For 6 crystals of space group C2/m, maximum atomic spin moments were calculated with AM05, using VASP. The table gives the results. Structures come from an earlier relaxation with PBE. The mean atomic mass is not a calculated result. It follows from the formula.

```
crystal    max. spin moment of an atom (μB)  mean atomic mass (u)
NiPd                                   0.81                 82.56
CoPd                                   1.91                 82.68
MnFeNi2                                2.15                 57.04
Cr2AuRuO4                              2.76                 58.25
Cr2FeAuO4                              3.05                 52.60
NaFeO2                                 3.78                 27.71
```

The maximum atomic spin moment ranges from 0.81 μB for NiPd to 3.78 μB for NaFeO2. Maximum atomic spin moment and mean atomic mass tend to move in opposite directions. A larger maximum atomic spin moment usually comes with a lower mean atomic mass. Against the trend, CoPd has a larger maximum atomic spin moment than NiPd, 1.91 μB against 0.81 μB, and a mean atomic mass that is higher, 82.68 u against 82.56 u. Averaged over the 3 crystals that contain oxygen, the maximum atomic spin moment comes to 3.20 μB. Over the others it comes to 1.62 μB.